### Minimum direct gap and formation energy in crystals of space group I4/mmm

This table gives calculated minimum direct gap and formation energy of 15 crystals of space group I4/mmm. The calculations were done with PBEsol in VASP 6.6.1. Mean atomic masses are taken from the formulas, not from the calculations. The calculations say nothing about whether all of these crystals can be prepared. A number of them are purely hypothetical so far.

| crystal | mean atomic mass (u) | minimum direct gap (eV) | formation energy (eV/atom) |
|---|---|---|---|
| Tl2CdCl4 | 94.71 | 2.823 | -1.012 |
| Zr2Hf3O10 | 58.53 | 3.513 | -3.580 |
| K2HgF4 | 50.68 | 3.337 | -2.161 |
| Ca2ZrO4 | 33.63 | 3.329 | -3.162 |
| Na3Cu2F5 | 29.11 | 0.873 | -1.918 |
| LiCuO | 28.83 | 1.760 | -1.228 |
| Cs2Pb2BrCl5 | 93.74 | 1.675 | -1.517 |
| HfTi2O6 | 41.14 | 1.264 | -3.121 |
| Cd4CCl4 | 67.05 | 1.111 | -0.307 |
| AlIn4N5 | 55.63 | 0.988 | -0.059 |
| Li6SeS2 | 20.53 | 3.292 | -1.321 |
| Rb3YF6 | 45.93 | 5.105 | -3.240 |
| Mg4Sb2O | 50.96 | 0.822 | -1.021 |
| Ba3Y2O5F2 | 58.98 | 3.760 | -3.394 |
| K2Li2I2O | 51.70 | 2.787 | -1.447 |

Minimum direct gap and formation energy mostly change in opposite directions, with larger minimum direct gaps going along with lower formation energies. Compare Tl2CdCl4 and Na3Cu2F5. With 2.823 eV, the minimum direct gap of Tl2CdCl4 is larger than the 0.873 eV of Na3Cu2F5, yet its formation energy, -1.012 eV/atom, is higher than -1.918 eV/atom. At -0.059 eV/atom, the formation energy of AlIn4N5 is the highest in the table. At -3.580 eV/atom, that of Zr2Hf3O10 is the lowest.